### Computed distance to the site's neighbours and change in volume per atom of selected point defects in crystals that contain aluminium

For 12 point defects in crystals that contain aluminium, the distance to the site's neighbours and change in volume per atom were calculated with UPET 0.3.1 at the PET-MAD-S 1.6 level and are given in the table.

| crystal | crystal structure | defect | mean distance to neighbours (Å) | change in volume (%) |
|---|---|---|---|---|
| ZnAl2SnO6 | P-3m1 | In-doped, cell of 40 atoms | 2.04 | 1.7 |
| Ti2TaAlC2 | P6_3/mmc | 8.33% Mg | 2.23 | 0.8 |
| NaAlGe | P4/nmm | Cu-doped, cell of 24 atoms | 2.41 | 0.0 |
| Al4Ga3As4N3 | Imm2 | 25% Si | 2.44 | -0.8 |
| AlCuSe2 | I-42d | Zn-doped, cell of 40 atoms | 2.46 | 0.5 |
| AlIn4As5 | R3m | 25% Cd | 2.63 | -0.8 |
| AlInSbAs | Pmm2 | Cd-doped, cell of 32 atoms | 2.71 | 1.0 |
| Al3In2As3P2 | R3m | Te-doped, cell of 30 atoms | 2.74 | 2.5 |
| Ti4Nb3Al9 | P4/mmm | V-doped, cell of 32 atoms | 2.80 | -0.8 |
| Ti2Al5Ag | P2 | 12.5% W | 2.80 | -0.6 |
| AlGa3Sb4 | Cm | Sn-doped, cell of 32 atoms | 2.82 | 1.5 |
| Al2Cu | I4/mcm | 6.25% Li | 2.94 | 0.3 |

A clear trend of the distance to the site's neighbours with the change in volume per atom is not found for these crystals. With 2.94 Å, Al2Cu with 6.25% Li has the largest distance to the site's neighbours in the table, while In-doped ZnAl2SnO6 has the smallest, 2.04 Å.